Computed minimum optical phonon frequency, Young's modulus and mean nearest-neighbour distance of crystals that contain niobium

We calculate the minimum optical phonon frequency, Young's modulus and mean nearest-neighbour distance of 9 crystals that contain niobium with PET-OMat-S, using UPET 0.3.1, and collect the results in the table below.

```
crystal      structure  min. optical phonon at Γ (cm⁻¹)  Young's modulus (GPa)  mean nearest-neighbour distance (Å)
Ta3NbCo8          P3m1                            43.92                    255                               2.4964
TaNb4N5           R-3m                            72.07                    200                               2.2102
ZrNb2IrSi4          Pm                            81.38                    171                               2.5202
TaNb2Al7Ni2         Cm                            99.03                    198                               2.6596
Ta2NbSi3Ge3         C2                            99.27                    270                               2.6220
HfTiNbN3          P3m1                           112.43                    328                               2.1849
TiNbAl2         I4/mmm                           135.24                    172                               2.8301
Ta2Nb2C3        I4/mmm                           139.73                    367                               2.1841
TaNb5C5             Cm                           148.70                    362                               2.1560
```

In most cases a higher Young's modulus comes with a smaller mean nearest-neighbour distance. TaNb2Al7Ni2 departs from this tendency. Its Young's modulus is higher than that of ZrNb2IrSi4 (198 GPa against 171 GPa), but its mean nearest-neighbour distance is larger (2.6596 Å against 2.5202 Å). Close values of the Young's modulus (200 GPa for TaNb4N5, 198 GPa for TaNb2Al7Ni2) do not bring close values of the mean nearest-neighbour distance, which are 2.2102 Å and 2.6596 Å. The mean nearest-neighbour distance is largest for TiNbAl2, at 2.8301 Å, and smallest for TaNb5C5, at 2.1560 Å.